Point defects in crystals that contain oxygen: pair interaction energy and gap between filled and empty levels

Here are the pair interaction energy and gap between filled and empty levels for 6 point defects in crystals that contain oxygen. All values were calculated with PBEsol, using VASP.

```
crystal   crystal structure                                       defect  pair interaction energy, negative for attraction (eV)  gap between filled and empty levels (eV)
ScInCdO4                R3m    close pair of N dopants, cell of 28 atoms                                                   -1.9                                     0.000
K2TaSbO6              Fm-3m    close pair of N dopants, cell of 40 atoms                                                   -0.5                                     0.000
Si2N2O               Cmc2_1  middle pair of Nb dopants, cell of 40 atoms                                                   -0.3                                     0.359
MgO               rock salt      far pair of N dopants, cell of 32 atoms                                                   -0.3                                     0.000
Y3TaO7                 Cmcm     far pair of La dopants, cell of 44 atoms                                                    0.0                                     3.579
Al3GaO6                  Cm      far pair of N dopants, cell of 30 atoms                                                    0.1                                     0.890
```

Crystals with a larger gap between filled and empty levels mostly have a higher pair interaction energy as well. Y3TaO7 (far pair of La dopants) and Al3GaO6 (far pair of N dopants) go against this. The gap between filled and empty levels of Y3TaO7 (far pair of La dopants) is larger (3.579 eV against 0.890 eV), but its pair interaction energy is lower than that of Al3GaO6 (far pair of N dopants) (0.0 eV against 0.1 eV). The lowest pair interaction energy belongs to ScInCdO4 (close pair of N dopants), at -1.9 eV. The highest belongs to Al3GaO6 (far pair of N dopants), at 0.1 eV.